The formation energy, volume per atom and band gap given here for 9 crystals that contain bismuth are results of rev-vdW-DF2 calculations run in VASP 6.6.1.

```json
[
  {"crystal": "Bi5SbTe8S (Cm)", "formation energy (eV/atom)": -0.2222, "volume per atom (Å³)": 33.706, "band gap (eV)": 0.424},
  {"crystal": "Bi6Te7Se2 (C2/m)", "formation energy (eV/atom)": -0.2492, "volume per atom (Å³)": 33.661, "band gap (eV)": 0.306},
  {"crystal": "Bi2Te2S (Cm)", "formation energy (eV/atom)": -0.2157, "volume per atom (Å³)": 31.708, "band gap (eV)": 0.289},
  {"crystal": "GaBiTeSe2 (Cm)", "formation energy (eV/atom)": -0.3419, "volume per atom (Å³)": 30.134, "band gap (eV)": 0.243},
  {"crystal": "Sc3Ge2BiTe8 (Pm)", "formation energy (eV/atom)": -0.6932, "volume per atom (Å³)": 29.976, "band gap (eV)": 0.000},
  {"crystal": "ScGe2BiS5 (R3m)", "formation energy (eV/atom)": -0.8147, "volume per atom (Å³)": 22.587, "band gap (eV)": 0.000},
  {"crystal": "Ge2Bi2O5 (P-3m1)", "formation energy (eV/atom)": -0.9735, "volume per atom (Å³)": 15.440, "band gap (eV)": 0.000},
  {"crystal": "Bi2Te (P4/nmm)", "formation energy (eV/atom)": 0.0786, "volume per atom (Å³)": 31.550, "band gap (eV)": 0.000},
  {"crystal": "InBiSb6Te12 (Pm)", "formation energy (eV/atom)": -0.1534, "volume per atom (Å³)": 32.805, "band gap (eV)": 0.000}
]
```

Crystals with a higher formation energy tend to have a larger volume per atom. Bi2Te has a higher formation energy than Bi5SbTe8S, 0.0786 eV/atom against -0.2222 eV/atom. Its volume per atom is nevertheless smaller, 31.550 Å³ against 33.706 Å³. A similar exception appears for Bi2Te2S relative to Bi6Te7Se2. Its formation energy is higher (-0.2157 eV/atom against -0.2492 eV/atom), while its volume per atom is smaller (31.708 Å³ against 33.661 Å³). Crystals that contain germanium, 3 in number, have a mean formation energy of -0.8271 eV/atom, while the rest average -0.1840 eV/atom. Among these crystals, the formation energy is highest for Bi2Te (0.0786 eV/atom) and lowest for Ge2Bi2O5 (-0.9735 eV/atom).